The elastic constant C12 and volume per atom of crystals with the fluorite structure

This table contains 10 crystals with the fluorite structure together with their elastic constant C12 and volume per atom. None of the values were taken from elsewhere, since I calculated all of them with SevenNet-0 in SevenNet.

| crystal | C12 (GPa) | volume per atom (Å³) |
|---|---|---|
| MgF2 | 33.93 | 10.5 |
| ZrO2 | 115.94 | 11.4 |
| CoSi2 | 148.22 | 12.9 |
| NiSi2 | 139.50 | 13.4 |
| CaF2 | 39.86 | 14.0 |
| CoRh2 | 124.67 | 14.9 |
| RuSi2 | 158.70 | 15.3 |
| IrSi2 | 181.16 | 15.6 |
| AuSb2 | 67.57 | 27.1 |
| GeSn2 | 37.37 | 28.2 |

At the top of the range for volume per atom is GeSn2 with 28.2 Å³, and at the bottom is MgF2 with 10.5 Å³. For these crystals, knowing the elastic constant C12 does not tell me much about the volume per atom.